# Table of change in volume per atom and distance to the site's neighbours for point defects in crystals that contain nitrogen

The following table holds the change in volume per atom and distance to the site's neighbours of 16 point defects in crystals that contain nitrogen. The values come from calculations in UPET with PET-OMat-S.

```
crystal     crystal structure                      defect  change in volume (%)  mean distance to neighbours (Å)
Ta2NbN3                 P-62c                     8.33% V                 −0.93                           2.1520
Sc2InN3                 P-3m1  Ti-doped, cell of 36 atoms                 −0.89                           2.1698
Hf2Ti4C3N3                 Cm                      25% Fe                 −0.52                           2.2278
TaWMoN3                  P3m1   C-doped, cell of 24 atoms                  0.06                           2.1944
Zr2HfN3                 P-3m1   O-doped, cell of 24 atoms                  0.17                           2.3585
AlWN2                    P3m1                      25% Co                  0.25                           1.9060
Al2Ga4P3N3                 Cm                     11.1% C                  0.26                           2.0451
ZrHf2TiN4                P2/m                     12.5% O                  0.76                           2.3554
ScTi3N4                  R-3m                    8.33% Nb                  0.95                           2.1866
Hf4CN3                   R-3m                     8.33% B                  1.21                           2.3026
Sc4InN5                  R-3m                      25% Zr                  1.23                           2.2771
Al2GaB2N5                 R3m                       20% C                  2.54                           1.5833
Al2GaInN4                  Pm                      25% Ge                  2.75                           1.9524
Ta3CN2                   Imm2                    16.7% Si                  2.82                           2.3904
Al2Ga3InN6                 Cm   S-doped, cell of 36 atoms                  3.40                           2.2664
Si3Ge3N8                 P31c  Sb-doped, cell of 28 atoms                  4.41                           1.9888
```

The change in volume per atom is largest for Sb-doped Si3Ge3N8, at 4.41 %, and smallest for Ta2NbN3 with 8.33% V, at −0.93 %. In this set, the distance to the site's neighbours does not follow the change in volume per atom in any clear way. Splitting the table gives 4 crystals that contain gallium, with a mean change in volume per atom of 2.24 %. The other crystals average 0.79 %.